This data set holds 19 crystals of space group Cm that contain silver with their bulk modulus and density, all calculated with SevenNet-0 using SevenNet 0.13.0.

| crystal | bulk modulus (GPa) | density (g/cm³) |
|---|---|---|
| K4AgAuBiSb | 13.8 | 4.6 |
| KNaAg2Se2 | 16.4 | 4.3 |
| K2Na3Ag3Se4 | 19.4 | 3.7 |
| K2Na5AgSe4 | 21.7 | 3.1 |
| Ag2HgSiTe2SeO | 26.3 | 6.2 |
| Ag2HgSiTeSe2O | 27.3 | 6.0 |
| ZnGaAgSe3 | 48.9 | 5.3 |
| CuAgSi4Sb6 | 52.5 | 5.0 |
| Cu3Ag6Pd3Sn4 | 96.6 | 9.8 |
| Al5Cu4Ag | 103.4 | 5.6 |
| Al2CuAg | 110.5 | 6.2 |
| Sc2TaNbAgAu | 110.8 | 9.4 |
| Sc2Ta2AgAu | 116.8 | 10.6 |
| In4Ni5Cu2Ag2Pd3 | 123.5 | 9.7 |
| In4Ni3Cu2Ag2Pd5 | 128.5 | 10.0 |
| NiCu2Ag | 134.0 | 9.3 |
| Al3Co2Ag | 136.2 | 6.2 |
| TaAg2Pt2 | 189.8 | 15.8 |
| TaAgPt3 | 210.3 | 17.8 |

The density was highest for TaAgPt3 and lowest for K2Na5AgSe4, with values of 17.8 g/cm³ and 3.1 g/cm³. A higher bulk modulus tended to go with a higher density in this table.

An example that did not follow was Al3Co2Ag against Cu3Ag6Pd3Sn4. The bulk modulus was 136.2 GPa for Al3Co2Ag and 96.6 GPa for Cu3Ag6Pd3Sn4, yet the density of Al3Co2Ag (6.2 g/cm³) was lower than that of Cu3Ag6Pd3Sn4 (9.8 g/cm³). Another exception was found for K2Na5AgSe4, which had a higher bulk modulus than K4AgAuBiSb (21.7 GPa and 13.8 GPa) but a density that was lower (3.1 g/cm³ and 4.6 g/cm³). The 4 crystals that contain tantalum had a mean density of 13.4 g/cm³, the others one of 6.3 g/cm³.